**Mean nearest-neighbour distance, formation energy and density for crystals that contain palladium**

The table below lists the mean nearest-neighbour distance, formation energy and density of 8 crystals that contain palladium, calculated with SevenNet-l3i5 in SevenNet 0.13.0. Unlike the other columns, the mean atomic mass follows from the formula alone and was not calculated.

| crystal | mean atomic mass (u) | mean nearest-neighbour distance (Å) | formation energy (eV/atom) | density (g/cm³) |
|---|---|---|---|---|
| Fe2Ag3Pd3 (P4mm) | 94.3 | 2.685 | 0.10 | 10.12 |
| CaPd (CsCl type) | 73.2 | 3.059 | -0.68 | 5.52 |
| PdTe (NiAs type) | 117.0 | 2.826 | -0.37 | 8.79 |
| Cu3Pd (Cu3Au type) | 74.3 | 2.628 | -0.11 | 9.61 |
| NiPd2IrSi4 (Pm) | 72.0 | 2.391 | -0.56 | 8.37 |
| Ni9PdPt2 (P4/mmm) | 85.4 | 2.577 | -0.05 | 11.67 |
| Pd3IrSi4 (Pm) | 78.0 | 2.433 | -0.58 | 8.60 |
| Ni6Pd2Si3Ge (Pm) | 60.2 | 2.325 | -0.51 | 8.15 |

For formation energy, the extremes are Fe2Ag3Pd3 with 0.10 eV/atom and CaPd with -0.68 eV/atom. Where the formation energy is higher, the density is in most cases higher too. One case against the tendency: Ni6Pd2Si3Ge, with a higher formation energy than Pd3IrSi4 (-0.51 eV/atom against -0.58 eV/atom), has a density of 8.15 g/cm³, which is lower than the 8.60 g/cm³ of Pd3IrSi4. Split by whether they contain silicon, the crystals give mean values of formation energy of -0.55 eV/atom for the 3 that do and -0.22 eV/atom for those that do not.